The table lists the change in volume per atom and distance to the site's neighbours of 10 point defects in crystals that contain sulfur, calculated with PBEsol in the unnamed plane-wave code.

```
crystal    crystal structure                      defect  change in volume (%)  mean distance to neighbours (Å)
SnS2                   Fd-3m                      25% Fe                -5.527                             2.29
Cu2ZnSnS4                I-4                      20% Si                -1.980                             2.17
PdPt3TeS3                 Pm                    8.33% Fe                -1.866                             2.41
PbS                rock salt                     3.7% Mg                -1.136                             2.72
Rh3Pb2S2                R-3m  Cd-doped, cell of 28 atoms                -0.869                             2.85
Zn6Se5S                 P3m1   P-doped, cell of 48 atoms                 0.004                             2.31
IrS2                    Pnma  As-doped, cell of 48 atoms                 0.142                             2.44
Ag3AsS4               Pmn2_1  Se-doped, cell of 32 atoms                 0.786                             2.55
CdS                rock salt  Gd-doped, cell of 32 atoms                 1.482                             2.74
HgS              zinc blende                    12.5% Cl                 3.612                             2.84
```

The change in volume per atom and the distance to the site's neighbours broadly move together: crystals with a larger change in volume per atom generally have a larger distance to the site's neighbours. Compare Se-doped Ag3AsS4 with Cd-doped Rh3Pb2S2: the change in volume per atom is 0.786 % against -0.869 %, so larger for Se-doped Ag3AsS4, while the distance to the site's neighbours of Se-doped Ag3AsS4 is smaller, 2.55 Å against 2.85 Å.